## Table of formation energy, mean nearest-neighbour distance and band gap for crystals that contain yttrium

The following table gives formation energy, mean nearest-neighbour distance and band gap for 18 crystals that contain yttrium. Each value is a calculated one. The method is PW91, and the program is GPAW 26.7.0.

```json
[
  {"crystal": "LaYO3 (P3m1)", "formation energy (eV/atom)": -3.50, "mean nearest-neighbour distance (Å)": 2.3260, "band gap (eV)": 4.0},
  {"crystal": "YAlO3 (P3m1)", "formation energy (eV/atom)": -3.07, "mean nearest-neighbour distance (Å)": 1.9589, "band gap (eV)": 2.7},
  {"crystal": "Y2ScAlO6 (P4/mmm)", "formation energy (eV/atom)": -3.17, "mean nearest-neighbour distance (Å)": 2.0445, "band gap (eV)": 2.5},
  {"crystal": "LuYO3 (P3m1)", "formation energy (eV/atom)": -3.54, "mean nearest-neighbour distance (Å)": 2.2501, "band gap (eV)": 4.1},
  {"crystal": "YAuTe2 (R3m)", "formation energy (eV/atom)": -0.77, "mean nearest-neighbour distance (Å)": 2.8496, "band gap (eV)": 0.0},
  {"crystal": "LaYF6 (P2/m)", "formation energy (eV/atom)": -4.12, "mean nearest-neighbour distance (Å)": 2.3053, "band gap (eV)": 6.6},
  {"crystal": "YGaO3 (R-3c)", "formation energy (eV/atom)": -2.69, "mean nearest-neighbour distance (Å)": 2.0429, "band gap (eV)": 3.6},
  {"crystal": "YScO3 (P3m1)", "formation energy (eV/atom)": -3.53, "mean nearest-neighbour distance (Å)": 2.1642, "band gap (eV)": 3.6},
  {"crystal": "YAlN2 (P4/mmm)", "formation energy (eV/atom)": -1.06, "mean nearest-neighbour distance (Å)": 2.2898, "band gap (eV)": 0.4},
  {"crystal": "Y2ZnCu (Heusler)", "formation energy (eV/atom)": -0.32, "mean nearest-neighbour distance (Å)": 3.0527, "band gap (eV)": 0.0},
  {"crystal": "YPbPS (P4/mmm)", "formation energy (eV/atom)": -1.09, "mean nearest-neighbour distance (Å)": 2.9016, "band gap (eV)": 0.0},
  {"crystal": "YScP2 (P4/mmm)", "formation energy (eV/atom)": -1.59, "mean nearest-neighbour distance (Å)": 2.7490, "band gap (eV)": 0.0},
  {"crystal": "YScAlN3 (P3m1)", "formation energy (eV/atom)": -1.50, "mean nearest-neighbour distance (Å)": 2.2264, "band gap (eV)": 0.4},
  {"crystal": "Na2YTe2F (Cmmm)", "formation energy (eV/atom)": -1.70, "mean nearest-neighbour distance (Å)": 2.7360, "band gap (eV)": 1.0},
  {"crystal": "YTe (NiAs type)", "formation energy (eV/atom)": -1.37, "mean nearest-neighbour distance (Å)": 3.0970, "band gap (eV)": 0.0},
  {"crystal": "Y2AlGaO6 (R-3)", "formation energy (eV/atom)": -3.01, "mean nearest-neighbour distance (Å)": 1.9830, "band gap (eV)": 4.6},
  {"crystal": "YAlO3 (R-3c)", "formation energy (eV/atom)": -3.35, "mean nearest-neighbour distance (Å)": 1.9744, "band gap (eV)": 5.1},
  {"crystal": "YScAs2 (P4/mmm)", "formation energy (eV/atom)": -1.46, "mean nearest-neighbour distance (Å)": 2.8306, "band gap (eV)": 0.0}
]
```

The band gap and the formation energy tend to move in opposite directions. A larger band gap usually goes with a lower formation energy. YAlN2 and YScP2 break the pattern. The band gap is 0.4 eV for YAlN2 and 0.0 eV for YScP2. The formation energy is -1.06 eV/atom for YAlN2 and -1.59 eV/atom for YScP2, so that of YAlN2 is higher. This is not the only exception. For Y2AlGaO6 and YScO3, the band gap is 4.6 eV and 3.6 eV, so Y2AlGaO6 has the larger band gap. The formation energy is -3.01 eV/atom for Y2AlGaO6 and -3.53 eV/atom for YScO3, so the formation energy of Y2AlGaO6 is higher.